### Calculated band gaps, crystals that contain oxygen

We calculate band gaps for 15 crystals that contain oxygen with G0W0@HSE06, running VASP 6.6.1, and list the results below. The structures come from an earlier relaxation with PBEsol, a different method from the one used here. Mean atomic mass needs no calculation. The formula fixes it.

```
crystal     structure  mean atomic mass (u)  band gap (eV)
In2Ag2S3O          Pm                  69.7           1.80
CrBiO3            R3c                  61.8           3.87
Ba3ZrTi2O9      P-3m1                  49.5           4.03
ZrWMoO8            Cm                  45.4           5.04
Sr3ZrTi2O9      P-3m1                  39.6           4.26
Zn2GeO4        spinel                  38.2           4.19
SrMnSeO6         P312                  35.3           3.95
MgZn3Ge2O8       R-3m                  35.3           4.55
GeO2         P4_12_12                  34.9           6.97
Ca3ZrTi2O9      P-3m1                  30.1           4.44
Mg3ZnGe2O8       R-3m                  29.4           5.54
ScCrO3            R3c                  29.0           5.25
MgAlGaO4         Imma                  26.4           6.89
Li4SnO4          Cmcm                  23.4           5.71
Li8GeSnO8        Amm2                  20.8           6.41
```

The band gap and the mean atomic mass tend to move in opposite directions: a larger band gap usually comes with a lower mean atomic mass. ZrWMoO8 and SrMnSeO6 do not fit the tendency. With the larger band gap (5.04 eV against 3.95 eV), ZrWMoO8 still has the higher mean atomic mass (45.4 u against 35.3 u). We follow one element down its group while the rest stays fixed: Ca3ZrTi2O9 4.44 eV, Sr3ZrTi2O9 4.26 eV, Ba3ZrTi2O9 4.03 eV. The band gap drops at every step. GeO2 has the largest band gap in the table, at 6.97 eV, and In2Ag2S3O the smallest, at 1.80 eV.